Here we turn to 14 crystals of space group Immm. Their maximum zone-centre phonon frequency without LO shift, bulk modulus and Young's modulus, as calculated with PET-MAD-S 1.6 in UPET, are listed in the table that follows.

```
crystal     max. phonon at Γ, no LO shift (cm⁻¹)  bulk modulus (GPa)  Young's modulus (GPa)
ZrTi4N5                                   586.08               244.5                  369.0
MgHg2TeSe2                                188.08                55.4                   53.3
Zn2Al3                                    293.33                67.1                   77.2
Ba3Al2In2                                 301.94                26.7                   39.0
ZrTi2N3                                   553.03               239.5                  357.7
Y2In3N5                                   577.85               160.8                  238.3
Hg2SnS3                                   226.79                64.7                   35.9
TaNb2C3                                   587.43               230.4                  317.3
AlMo3                                     359.57               198.0                  265.4
TiRu3                                     278.48               234.2                  258.0
HfTi4N5                                   583.69               242.2                  367.4
YSc4N5                                    642.58               181.2                  356.8
Ba2SrS3                                   213.48                47.0                   73.5
Na2Au3                                    186.77                45.7                   45.6
```

The table suggests that the bulk modulus generally follows the Young's modulus: crystals whose Young's modulus is higher mostly have a bulk modulus that is higher too. The tendency does not hold for YSc4N5 and TiRu3. With a higher Young's modulus (356.8 GPa against 258.0 GPa), YSc4N5 still has a lower bulk modulus (181.2 GPa against 234.2 GPa). Another case of this kind is Ba2SrS3 set beside Hg2SnS3: the Young's modulus of Ba2SrS3 is higher (73.5 GPa versus 35.9 GPa), whereas its bulk modulus is lower, 47.0 GPa against 64.7 GPa for Hg2SnS3. The bulk modulus is highest for ZrTi4N5, where it reaches 244.5 GPa, and lowest for Ba3Al2In2, where it comes to 26.7 GPa.